For 10 crystals that contain tellurium, density of states near the Fermi level and formation energy were calculated with PBEsol using GPAW and are tabulated below. The mean atomic mass requires no calculation, only the formula.

```
crystal     structure  DOS within 0.2 eV of the Fermi level (states/eV per atom)  mean atomic mass (u)  formation energy (eV/atom)
HfWTe8           P422                                                        0.3                 138.3                      -0.265
FeAg2GeTe4      I-42m                                                        0.8                 106.8                       0.225
NiPb2TeSe2       P3m1                                                        0.5                 126.4                      -0.279
ZnNiTe2         P-3m1                                                        0.6                  94.8                      -0.119
Nb2Te5           Cmmm                                                        0.7                 117.7                      -0.039
V2Te2S          P-6m2                                                        0.5                  77.8                      -0.437
Zn2SnTeSe2      P-3m1                                                        0.2                  89.2                      -0.340
SbTe3             R3m                                                        0.6                 126.1                       0.054
Ga2TeS2        I4/mmm                                                        0.6                  66.2                      -0.129
Mn2ZnTe3        P-3m1                                                        0.5                  93.0                      -0.012
```

A higher density of states near the Fermi level tends to go with a higher formation energy, with some exceptions. Ga2TeS2 is an exception: its density of states near the Fermi level is higher than that of Mn2ZnTe3 (0.6 states/eV per atom against 0.5 states/eV per atom), yet its formation energy is lower (-0.129 eV/atom against -0.012 eV/atom).